### Computed elastic constant C11 and transverse speed of sound of selected crystals that contain nitrogen

For 11 crystals that contain nitrogen, the elastic constant C11 and transverse speed of sound given here were calculated with PET-MAD-S 1.6, using UPET 0.3.1.

```json
[
  {"crystal": "Al2In4As3N3", "structure": "P3m1", "C11 (GPa)": 118.03, "transverse speed of sound (km/s)": 2.36},
  {"crystal": "AlAuN2", "structure": "R3m", "C11 (GPa)": 239.15, "transverse speed of sound (km/s)": 2.33},
  {"crystal": "Zr2TiN", "structure": "P6_3/mmc", "C11 (GPa)": 241.84, "transverse speed of sound (km/s)": 3.43},
  {"crystal": "LaN", "structure": "rock salt", "C11 (GPa)": 252.95, "transverse speed of sound (km/s)": 3.28},
  {"crystal": "GaIn2N3", "structure": "I-4m2", "C11 (GPa)": 267.89, "transverse speed of sound (km/s)": 3.21},
  {"crystal": "Zr2Nb2CN", "structure": "P4mm", "C11 (GPa)": 270.01, "transverse speed of sound (km/s)": 3.42},
  {"crystal": "YGa2N3", "structure": "P-3m1", "C11 (GPa)": 380.72, "transverse speed of sound (km/s)": 3.75},
  {"crystal": "HfMoN2", "structure": "P-3m1", "C11 (GPa)": 386.91, "transverse speed of sound (km/s)": 3.64},
  {"crystal": "ZrHfCN", "structure": "P4/mmm", "C11 (GPa)": 399.37, "transverse speed of sound (km/s)": 4.01},
  {"crystal": "W2Mo3N5", "structure": "P-6m2", "C11 (GPa)": 468.72, "transverse speed of sound (km/s)": 3.03},
  {"crystal": "CrN", "structure": "WC type", "C11 (GPa)": 492.03, "transverse speed of sound (km/s)": 4.84}
]
```

Crystals with a higher elastic constant C11 tend, on the whole, to have a higher transverse speed of sound as well. One departure from this pattern concerns W2Mo3N5 and Zr2TiN. The elastic constant C11 of W2Mo3N5 is higher (468.72 GPa against 241.84 GPa), while its transverse speed of sound is lower (3.03 km/s against 3.43 km/s).

For AlAuN2 and Zr2TiN the elastic constant C11 is nearly identical (239.15 GPa and 241.84 GPa), while the transverse speed of sound differs noticeably (2.33 km/s and 3.43 km/s). The transverse speed of sound ranges from 2.33 km/s for AlAuN2 to 4.84 km/s for CrN.